### Table of films with (100) faces: work function, density of states near the Fermi level and net spin moment per atom

Calculated work function, density of states near the Fermi level and net spin moment per atom are given for 9 films with (100) faces. The calculations were done with r2SCAN in VASP 6.6.1. Relaxation of the structures was done beforehand, with PBEsol.

```
crystal        crystal structure                    film  work function (eV)  DOS within 0.2 eV of the Fermi level (states/eV per atom)  net moment per atom (μB)
FeNi4(100)                     –  7 Å, Ni at the surface               4.680                                                      1.094                      1.16
Fe2Ni5(100)                 C2/m                   5.0 Å               4.614                                                      1.015                      1.41
FeNi4Pd2(100)               C2/m                  12.7 Å               4.544                                                      0.963                      0.97
FeCo8(100)                I4/mmm                  11.1 Å               4.492                                                      0.868                      1.92
VAl3(100)                 I4/mmm                   3.7 Å               4.472                                                      0.599                      0.46
CoPd(100)                   Pmmn                   6.6 Å               4.382                                                      0.791                      1.21
FeNi(100)                   Pmmn                   6.3 Å               4.043                                                      0.812                      1.85
MgMnGe(100)               P4/nmm                   3.8 Å               3.973                                                      0.599                      1.21
MnFeCo(100)                 I4mm                   5.6 Å               3.876                                                      0.710                      2.76
```

A tendency is seen between work function and density of states near the Fermi level. Where the work function is larger, the density of states near the Fermi level is mostly higher too. VAl3(100) is an exception. Its work function is larger than that of FeNi(100) (4.472 eV against 4.043 eV). Yet its density of states near the Fermi level, 0.599 states/eV per atom, is lower than that of FeNi(100), 0.812 states/eV per atom.